For 10 crystals of space group I-42m that contain oxygen, I give the lattice parameter a, effective electron mass and band gap below. These are calculated values, obtained with revTPSS as implemented in VASP 6.6.1.

\begin{tabular}{lrrr}
\hline
crystal & a (Å) & electron mass (mₑ) & band gap (eV) \\
\hline
LaAl2BiO6 & 5.33 & 0.3 & 2.58 \\
K3NbO8 & 6.90 & 2.7 & 2.80 \\
ZrHf2TiO8 & 5.02 & 2.8 & 3.40 \\
LaYAl2O6 & 5.28 & 0.6 & 3.61 \\
BaHfAl2O6 & 5.31 & 1.7 & 3.38 \\
BaAl2SnO6 & 5.38 & 0.2 & 0.75 \\
BaZrAl2O6 & 5.31 & 1.9 & 2.98 \\
Rb3NbO8 & 7.18 & 2.6 & 2.82 \\
Cs3NbO8 & 7.50 & 2.3 & 2.86 \\
LaScAl2O6 & 5.23 & 1.2 & 3.05 \\
\hline
\end{tabular}

- For lattice parameter a, the range runs from 5.02 Å for ZrHf2TiO8 up to 7.50 Å for Cs3NbO8.
- I see a tendency for a larger band gap to go with a smaller lattice parameter a. It is not without exceptions.
- Compare Cs3NbO8 with LaAl2BiO6: Cs3NbO8 has the larger band gap (2.86 eV versus 2.58 eV), but a lattice parameter a (7.50 Å) that is larger than that of LaAl2BiO6 (5.33 Å).
- The series K3NbO8 6.90 Å, Rb3NbO8 7.18 Å, Cs3NbO8 7.50 Å varies a single element down its group. The lattice parameter a rises throughout.